Point defects in crystals that contain rhodium compared by change in volume per atom and distance to the site's neighbours

The table lists the change in volume per atom and distance to the site's neighbours of 9 point defects in crystals that contain rhodium, calculated with r2SCAN in the unnamed code.

| crystal | crystal structure | defect | change in volume (%) | mean distance to neighbours (Å) |
|---|---|---|---|---|
| LaRh3B | Pm-3m | C-doped, cell of 40 atoms | -0.234 | 2.09 |
| CuRh2Se4 | spinel | Bi-doped, cell of 28 atoms | 1.243 | 2.66 |
| CrRh3 | Cu3Au type | 16.7% Pt | 1.128 | 2.69 |
| Al5Rh2 | P6_3/mmc | Ni-doped, cell of 28 atoms | -1.403 | 2.46 |
| AlRh | CsCl type | 12.5% Pt | 1.171 | 2.61 |
| CuRh2Si | Heusler | Zn-doped, cell of 32 atoms | 0.293 | 2.52 |
| Rh3Si2 | P-3m1 | Fe-doped, cell of 30 atoms | -0.505 | 2.64 |
| PtRh | R-3m | 25% Ni | -3.360 | 2.71 |
| RhP2 | P2_1/c | Ni-doped, cell of 36 atoms | -0.517 | 2.32 |

Knowing the distance to the site's neighbours tells us little about the change in volume per atom here.